Exercise: density of states near the Fermi level, mean nearest-neighbour distance and work function across films with (11-20) faces that contain nitrogen

Consider 8 films with (11-20) faces that contain nitrogen. For each of them, density of states near the Fermi level, mean nearest-neighbour distance and work function were calculated with LDA, using the unnamed plane-wave code, and the results are collected in the table.

| crystal | crystal structure | film | DOS within 0.2 eV of the Fermi level (states/eV per atom) | mean nearest-neighbour distance (Å) | work function (eV) |
|---|---|---|---|---|---|
| WMoN2(11-20) | P3m1 | 7.0 Å | 0.6 | 2.0759 | 4.714 |
| MnMoN2(11-20) | P6_3/mmc | 4.2 Å | 0.8 | 1.9275 | 4.569 |
| MoN(11-20) | P6_3/mmc | 7.0 Å | 0.6 | 2.0742 | 4.530 |
| HfWN2(11-20) | P-6m2 | 7.3 Å | 0.5 | 2.0914 | 4.447 |
| NbN(11-20) | WC type | 14.6 Å | 0.4 | 2.1589 | 4.320 |
| VMoN2(11-20) | P6_3/mmc | 4.2 Å | 0.8 | 1.9682 | 4.240 |
| TiMo3C2N2(11-20) | P-3m1 | 4.3 Å | 0.7 | 2.0277 | 4.199 |
| HfTiTaN3(11-20) | P3m1 | 6.1 Å | 0.6 | 2.0335 | 3.692 |

If the rows are compared pairwise, the one with the higher density of states near the Fermi level usually has the smaller mean nearest-neighbour distance. Of all entries, NbN(11-20) shows the largest mean nearest-neighbour distance (2.1589 Å), while MnMoN2(11-20) shows the smallest (1.9275 Å).